The table lists mean nearest-neighbour distance and work function for 8 films that contain aluminium, calculated with PBEsol in VASP 6.6.1.

| crystal | crystal structure | film | mean nearest-neighbour distance (Å) | work function (eV) |
|---|---|---|---|---|
| LiAl(110) | Fd-3m | 4.5 Å | 2.68 | 3.71 |
| LiAl3(111) | – | 12 Å, Al at the surface | 2.80 | 4.05 |
| MgAlPt2(001) | – | 10 Å, Mg at the surface | 2.55 | 4.02 |
| Al2Cu2Sn(0001) | – | 10 Å, Sn at the surface | 2.51 | 4.22 |
| AlB2As3(001) | – | 8 Å, B at the surface | 2.30 | 5.44 |
| AlNiCu2(110) | – | 8 Å, Ni at the surface | 2.41 | 4.66 |
| Ti2Al3Ge(001) | – | 12 Å, Ge at the surface | 2.72 | 3.93 |
| Al3Cu2Rh(11-20) | – | 8 Å, Rh at the surface | 2.52 | 4.58 |

On the whole, work function runs against mean nearest-neighbour distance: the larger the mean nearest-neighbour distance, the smaller the work function, with exceptions. LiAl3(111) and LiAl(110) go against this: LiAl3(111) has the larger mean nearest-neighbour distance (2.80 Å against 2.68 Å) but the larger work function (4.05 eV against 3.71 eV). The largest work function belongs to AlB2As3(001) (5.44 eV), the smallest work function to LiAl(110) (3.71 eV).